## Computed outward shift of the neighbours and maximum gap near the Fermi level for point defects in crystals that contain oxygen

Below are 9 point defects in crystals that contain oxygen. For each one the table gives the outward shift of the neighbours and maximum gap near the Fermi level, as calculated with r2SCAN+D3(BJ) in the unnamed code.

| crystal | crystal structure | defect | mean outward shift of neighbours (Å) | max. gap near the Fermi level (eV) |
|---|---|---|---|---|
| LiHO | P4/nmm | Li vacancy, cell of 47 atoms | 0.15 | 5.017 |
| LaYO3 | R32 | La-on-Y antisite, cell of 40 atoms | 0.10 | 4.406 |
| RbBe2BO3F2 | R32 | B vacancy, cell of 35 atoms | 0.08 | 4.867 |
| Si3SnO8 | Immm | O vacancy (site 2 of 3), cell of 47 atoms | 0.08 | 3.199 |
| CaGa2O4 | spinel | Ca vacancy, cell of 27 atoms | 0.04 | 2.341 |
| Ca2PtO4 | Pbam | Pt-on-Ca antisite, cell of 28 atoms | 0.00 | 1.028 |
| Ba2ZrSnO6 | P4/mmm | O vacancy (next to 2 Zr), cell of 29 atoms | −0.01 | 3.070 |
| AlGaIn2O6 | P-6m2 | Ga-on-In antisite, cell of 30 atoms | −0.13 | 2.459 |
| HgO | Pnma | O vacancy, cell of 31 atoms | −0.28 | 1.780 |

At the top end of the outward shift of the neighbours range sits the Li vacancy in LiHO with 0.15 Å, and at the bottom end sits the O vacancy in HgO with −0.28 Å. There is a general tendency for the outward shift of the neighbours to be larger in crystals whose maximum gap near the Fermi level is larger. Exceptions exist. Take the O vacancy in Ba2ZrSnO6: its maximum gap near the Fermi level, 3.070 eV, is larger than that of the Ca vacancy in CaGa2O4, 2.341 eV. Yet its outward shift of the neighbours, −0.01 Å, is smaller than that of the Ca vacancy in CaGa2O4, 0.04 Å. A further exception is the Ga-on-In antisite in AlGaIn2O6 compared with the Pt-on-Ca antisite in Ca2PtO4. Its maximum gap near the Fermi level is larger, 2.459 eV against 1.028 eV, but its outward shift of the neighbours of −0.13 Å is smaller than the 0.00 Å of the Pt-on-Ca antisite in Ca2PtO4.